For 13 crystals of space group Amm2 that contain oxygen, we calculated formation energy and mean nearest-neighbour distance with WC as implemented in SIESTA, and the results are collected below.

```
crystal      formation energy (eV/atom)  mean nearest-neighbour distance (Å)
Sr2HfTiO6                       −3.4856                               2.0842
Ta2NbVO10                       −2.6717                               1.8190
NbV3O10                         −2.4182                               1.7266
TaNbV2O10                       −2.5413                               1.7765
BaTi2SnO6                       −2.8862                               2.0155
HfTi3S7O                        −1.6324                               2.2452
BaTi2PbO6                       −2.9082                               2.0566
KMgZn3AsO3                      −1.1642                               2.0899
BaTiO3                          −3.3893                               2.0791
Sr2ZrHfO6                       −3.5268                               2.1799
Ta3NbO10                        −2.8216                               1.8693
BaCaTi2O6                       −3.3279                               2.0097
KMg2Zn2AsO3                     −1.3973                               2.1009
```

At one end of the mean nearest-neighbour distance range we find HfTi3S7O with 2.2452 Å, and at the other end NbV3O10 with 1.7266 Å. Knowing the formation energy of a crystal here tells you little about its mean nearest-neighbour distance.

Whether all of these crystals can be made is not something these calculations show. A few of them exist only on paper.